Band gap, mean nearest-neighbour distance and density for crystals of three elements

8 crystals of three elements, band gap, mean nearest-neighbour distance and density. All values calculated with r2SCAN in VASP 6.6.1.

| crystal | structure | band gap (eV) | mean nearest-neighbour distance (Å) | density (g/cm³) |
|---|---|---|---|---|
| TiTa3C4 | C2/m | 0.000 | 2.2005 | 12.14 |
| Pt2SeS | P4_2 | 0.295 | 2.3773 | 11.20 |
| ZrRu3N4 | C2/m | 0.000 | 2.1176 | 9.11 |
| AlGa3Ru2 | C2 | 0.244 | 2.5607 | 8.73 |
| RbTlO2 | R-3m | 1.269 | 2.4645 | 7.92 |
| YAl3C3 | P6_3/mmc | 0.220 | 2.0978 | 3.91 |
| BeSiN2 | I-42d | 4.213 | 1.7492 | 3.24 |
| SiCN2 | Pmn2_1 | 1.988 | 1.5385 | 3.16 |

Mean band gap: 2.067 eV for the 3 crystals that contain nitrogen, 0.406 eV for the rest. In most cases, the larger the band gap, the lower the density. Pt2SeS and YAl3C3 depart from this. The band gap of Pt2SeS is larger (0.295 eV against 0.220 eV), but its density is higher (11.20 g/cm³ against 3.91 g/cm³).